Calculated density and mean nearest-neighbour distance of crystals that contain tin

We calculate the density and mean nearest-neighbour distance of 6 crystals that contain tin with PBEsol, using VASP, and collect the values in the table below. We take the mean atomic mass from the formula, not from the calculations.

| crystal | structure | mean atomic mass (u) | density (g/cm³) | mean nearest-neighbour distance (Å) |
|---|---|---|---|---|
| MoSn | P6_3mc | 107 | 8.1 | 2.63 |
| SnSiO4 | Imm2 | 35 | 2.8 | 1.70 |
| GeSnPb6 | P-42m | 179 | 7.9 | 2.85 |
| GeSn2Pb3 | Imm2 | 155 | 7.2 | 2.81 |
| Sr2AlInSn2 | P6_3mc | 92 | 5.3 | 2.99 |
| MoSnS4 | Cmmm | 57 | 4.6 | 2.40 |

The table shows a tendency for the mean atomic mass to increase along with the mean nearest-neighbour distance. The tendency does not hold between Sr2AlInSn2 and GeSn2Pb3: the mean nearest-neighbour distance is 2.99 Å for Sr2AlInSn2 and 2.81 Å for GeSn2Pb3, but the mean atomic mass is 92 u for Sr2AlInSn2 and 155 u for GeSn2Pb3, so Sr2AlInSn2 has the lower mean atomic mass. Sr2AlInSn2 has the largest mean nearest-neighbour distance in the table, at 2.99 Å, and SnSiO4 the smallest, at 1.70 Å.